For 13 films with (010) faces that contain selenium we list here the electron affinity, ionisation energy and minimum direct gap, which were obtained from calculations with PBEsol, carried out in GPAW 26.7.0.

| crystal | crystal structure | film | electron affinity (eV) | ionisation energy (eV) | minimum direct gap (eV) |
|---|---|---|---|---|---|
| Pb2TeSe(010) | Pmc2_1 | 15.0 Å | 3.500 | 3.7 | 0.594 |
| AgAuSe2(010) | – | 8 Å, Ag at the surface | 4.364 | 4.5 | 0.261 |
| BiSbTe2Se(010) | Cm | 6.4 Å | 4.419 | 4.6 | 0.187 |
| Bi2Sb2Te3Se3(010) | C2/m | 4.2 Å | 3.494 | 4.8 | 1.314 |
| Ru2Te3Se(010) | – | 13 Å, Se at the surface | 4.665 | 4.9 | 0.476 |
| Rb2CaHfSe4(010) | C2/m | 4.0 Å | 2.580 | 5.1 | 2.477 |
| BaAg2SnSe4(010) | I222 | 11.1 Å | 4.167 | 5.1 | 0.925 |
| Ga4TeSe5(010) | – | 12 Å, Te at the surface | 4.056 | 5.2 | 1.302 |
| ZnBe2CdTe3Se(010) | Cm | 6.2 Å | 4.025 | 5.6 | 1.659 |
| Cd3TeSeS(010) | Cm | 6.5 Å | 4.019 | 5.6 | 1.548 |
| ZnCdSe2(010) | Cm | 10.3 Å | 4.165 | 5.7 | 1.558 |
| MgCd2HgSe4(010) | Cm | 10.7 Å | 4.456 | 5.7 | 1.268 |
| K4SeC4S3N4(010) | – | 13 Å, Se at the surface | 1.951 | 5.9 | 3.950 |

Of the crystals listed, Ru2Te3Se(010) has the largest electron affinity, 4.665 eV, and K4SeC4S3N4(010) the smallest, at 1.951 eV. Comparing the minimum direct gap with the electron affinity, one finds that a larger minimum direct gap goes with a smaller electron affinity in most of the table. Compare ZnCdSe2(010) and Pb2TeSe(010). Although the minimum direct gap of ZnCdSe2(010) is larger (1.558 eV against 0.594 eV), its electron affinity (4.165 eV) is larger than the 3.500 eV of Pb2TeSe(010).